**Computed values for films with (110) faces that contain niobium: work function, surface energy and mean nearest-neighbour distance**

Listed here are 12 films with (110) faces that contain niobium with their work function, surface energy and mean nearest-neighbour distance, all calculated with PBE using VASP 6.6.1.

```
crystal         crystal structure    film  work function (eV)  surface energy (J/m²)  mean nearest-neighbour distance (Å)
NbO2(110)                  I4_1/a  10.3 Å                3.82                   0.82                                1.947
NbC(110)              zinc blende   6.8 Å                3.92                   1.90                                2.034
NbN(110)                   I4_1md   4.1 Å                2.84                   2.59                                2.089
Ta2NbSiC2(110)               I4mm   8.7 Å                4.27                   1.69                                2.195
NbP(110)                   I4_1md   7.1 Å                3.95                   2.18                                2.465
NbAlCo2(110)               P4/mmm   4.0 Å                4.16                   2.08                                2.476
TaNbTc2(110)              Heusler   4.5 Å                4.41                   2.64                                2.580
TaNbW3(110)                  I4mm   4.6 Å                4.53                   2.89                                2.620
TaNbRu2(110)               P4/mmm   4.3 Å                4.34                   2.29                                2.621
Nb2WMo2(110)                 C2/m   8.5 Å                4.12                   2.83                                2.638
Nb3Al8(110)                  C2/m  10.6 Å                4.20                   1.84                                2.707
Nb(110)                       bcc   7.0 Å                4.58                   2.11                                2.813
```

The mean nearest-neighbour distance ranges from 1.947 Å for NbO2(110) to 2.813 Å for Nb(110). The work functions and mean nearest-neighbour distances broadly rise together: crystals with a larger work function mostly show a larger mean nearest-neighbour distance. One departure from the tendency involves Ta2NbSiC2(110) and Nb2WMo2(110). Although Ta2NbSiC2(110) has the larger work function of the two, at 4.27 eV against 4.12 eV, its mean nearest-neighbour distance of 2.195 Å is smaller than the 2.638 Å of Nb2WMo2(110). The comparison of TaNbTc2(110) with Nb3Al8(110) gives a further exception. The work function is 4.41 eV for TaNbTc2(110) and 4.20 eV for Nb3Al8(110), so TaNbTc2(110) has the larger work function, yet its mean nearest-neighbour distance of 2.580 Å is smaller than the value of 2.707 Å for Nb3Al8(110). With work functions of 3.92 eV and 3.95 eV, NbC(110) and NbP(110) are hardly distinguishable by work function, yet the mean nearest-neighbour distance is 2.034 Å for the one and 2.465 Å for the other.